Crystals that contain lithium: densities of states near the Fermi level

The densities of states near the Fermi level shown here for 8 crystals that contain lithium come from WC calculations run in ABINIT 10.8.3. Relaxation of the structures had been done with PBEsol in advance. The mean atomic mass is not a calculated result but follows from the formula.

| crystal | DOS within 0.2 eV of the Fermi level (states/eV per atom) | mean atomic mass (u) |
|---|---|---|
| LiO (P4_2/mmc) | 0.42 | 11.47 |
| LiCd2Pt (Heusler) | 0.32 | 106.71 |
| Li3TaTe4 (Pm-3m) | 0.99 | 89.02 |
| LiIn2Pt (Heusler) | 0.25 | 107.92 |
| Li3Zr2Ir3B (R3m) | 0.58 | 87.86 |
| LiGa2Pt (Heusler) | 0.22 | 85.37 |
| Li3Hf2Ir3B (R3m) | 0.63 | 107.25 |
| Li3SbTe4 (Pm-3m) | 0.58 | 81.62 |

Of all entries, Li3TaTe4 has the highest density of states near the Fermi level, at 0.99 states/eV per atom, and LiGa2Pt the lowest, at 0.22 states/eV per atom. Mean atomic mass shows no clear dependence on density of states near the Fermi level here. A mean density of states near the Fermi level of 0.26 states/eV per atom is found for the 3 crystals that contain platinum, against 0.64 states/eV per atom for the others.